# Crystals that contain arsenic: transverse speed of sound and estimated Vickers hardness

The rows hold 19 crystals that contain arsenic. Their transverse speed of sound and estimated Vickers hardness are calculated values, obtained with MACE-MPA-0 in MACE. The mean atomic mass was not computed. It is read off the chemical formula.

```
crystal,structure,transverse speed of sound (km/s),mean atomic mass (u),estimated Vickers hardness (GPa)
Al2Ga4As5P,P1,2.8,61.5,5
Al4AsP3,R3m,4.0,34.5,6
AlInAs2,P-4m2,2.4,72.9,4
GaIn5As3P3,Cm,2.3,80.1,4
GaAs,wurtzite,2.5,72.3,5
Al7As3P4,R3m,3.7,38.4,6
AlGa2Sb2As,Cm,2.4,80.8,4
GaIn2SbAs2,I-4m2,2.0,95.2,3
Al4As3P,Pc,3.3,45.5,6
B5As2P3,R3m,4.9,29.7,14
Al2In4B2SbAs7,Amm2,2.1,73.8,3
Ga4As3P,P-43m,2.8,66.8,6
Al2AsP,R3m,3.6,40.0,6
Al2In2AsP3,Pm,2.9,56.4,5
In6As5P,Cm,2.0,91.2,3
Ga2B2Sb3As,Pm,2.4,75.2,5
AlIn2As2P,Imm2,2.5,72.9,4
Al3AsP2,I-4m2,3.9,36.3,6
B3AsPN,Cm,4.9,25.4,15
```

Split the table. The 7 crystals that contain indium average 2.3 km/s in transverse speed of sound, the remaining ones 3.4 km/s. Where the transverse speed of sound is higher, the mean atomic mass is mostly lower. Exceptions exist. Take AlGa2Sb2As: its transverse speed of sound, 2.4 km/s, is higher than that of Al2In4B2SbAs7, 2.1 km/s. Yet its mean atomic mass, 80.8 u, is higher than that of Al2In4B2SbAs7, 73.8 u.